### Volume per atom, density and formation energy of crystals that contain cadmium

Below are the volume per atom, density and formation energy of 10 crystals that contain cadmium. None of these values is measured: each was calculated with vdW-DF-C09, using SIESTA.

```
crystal,structure,volume per atom (Å³),density (g/cm³),formation energy (eV/atom)
Nb6InCd,Pm-3,18.20,8.951,0.108
Cd3Te2Se,P-3m1,25.78,7.207,-0.328
CdSn5O6,P4mm,17.33,6.405,-1.396
Cd3Sn5O8,Fmm2,17.24,6.374,-1.186
ZnCdO2,P3m1,14.03,6.206,-1.323
CdMoSnO6,P312,12.71,6.144,-1.834
Cd3Sn5Se8,Fmm2,26.68,6.079,-0.310
CdPbTeSe,P-6m2,37.50,5.825,-0.205
CdSiN2,R3m,12.31,5.681,-0.397
CdP2,Pna2_1,22.85,4.223,-0.058
```

The formation energy and the density do not appear to be related in any clear way for these crystals. At the top of the range for density is Nb6InCd, with 8.951 g/cm³. At the bottom is CdP2, with 4.223 g/cm³.